### Table of calculated surface energy, band gap and work function for films that contain aluminium

The surface energy, band gap and work function reported here for 10 films that contain aluminium are calculated values. They were obtained with Quantum ESPRESSO 7.5, using LDA.

| crystal | crystal structure | film | surface energy (J/m²) | band gap (eV) | work function (eV) |
|---|---|---|---|---|---|
| Al2CuRu(110) | P4/mmm | 8.5 Å | 1.9 | 0.000 | 5.013 |
| AlNi(110) | CsCl type | 8.0 Å | 1.9 | 0.000 | 4.942 |
| Al6NiRu(11-20) | P-6m2 | 8.4 Å | 1.4 | 0.000 | 4.612 |
| TiAl3(100) | I4/mmm | 5.7 Å | 2.1 | 0.000 | 4.557 |
| Al4CuPt(100) | I422 | 12.1 Å | 1.6 | 0.000 | 4.490 |
| Al5Ni2(11-20) | R-3m | 7.0 Å | 1.5 | 0.000 | 4.455 |
| ZnAl4Pt(100) | I422 | 12.3 Å | 1.3 | 0.000 | 4.447 |
| Sc3AlIn2N6(100) | C2/m | 4.7 Å | 2.3 | 0.000 | 4.166 |
| Ti3AlCu2(010) | Pmmn | 12.5 Å | 2.4 | 0.000 | 4.000 |
| SrAlAg2Sb(100) | I4mm | 8.9 Å | 0.9 | 0.000 | 3.757 |

When the crystals are compared by work function, no consistent trend in the surface energy is observed. The surface energy ranges from 0.9 J/m² for SrAlAg2Sb(100) to 2.4 J/m² for Ti3AlCu2(010).